## Surface energy and mean nearest-neighbour distance of films with (110) faces

For 10 films with (110) faces, the table gives surface energy and mean nearest-neighbour distance as calculated with PET-OMAD-S in UPET.

| crystal | crystal structure | film | surface energy (J/m²) | mean nearest-neighbour distance (Å) |
|---|---|---|---|---|
| Mo(110) | bcc | 13.4 Å | 2.989 | 2.6562 |
| V(110) | bcc | 12.6 Å | 2.437 | 2.4923 |
| MgSiN2(110) | I-42d | 4.9 Å | 2.170 | 1.7701 |
| Ti2AlMo(110) | Heusler | 6.7 Å | 2.148 | 2.6665 |
| Cu(110) | fcc | 13.9 Å | 1.962 | 2.4766 |
| TiAl2Ag(110) | P4/mmm | 6.1 Å | 1.523 | 2.7548 |
| TaAgS3(110) | Cmcm | 9.7 Å | 0.949 | 2.4280 |
| In2Ge(110) | antifluorite | 9.5 Å | 0.383 | 2.8967 |
| ZnTe(110) | zinc blende | 15.0 Å | 0.322 | 2.6022 |
| K2SiF6(110) | Fm-3m | 11.4 Å | 0.170 | 1.9430 |

The highest surface energy in the table belongs to Mo(110), 2.989 J/m², the lowest to K2SiF6(110), 0.170 J/m². In this table, surface energy and mean nearest-neighbour distance show no clear relation. The surface energy hardly differs between MgSiN2(110) (2.170 J/m²) and Ti2AlMo(110) (2.148 J/m²), while the mean nearest-neighbour distance does (1.7701 Å against 2.6665 Å).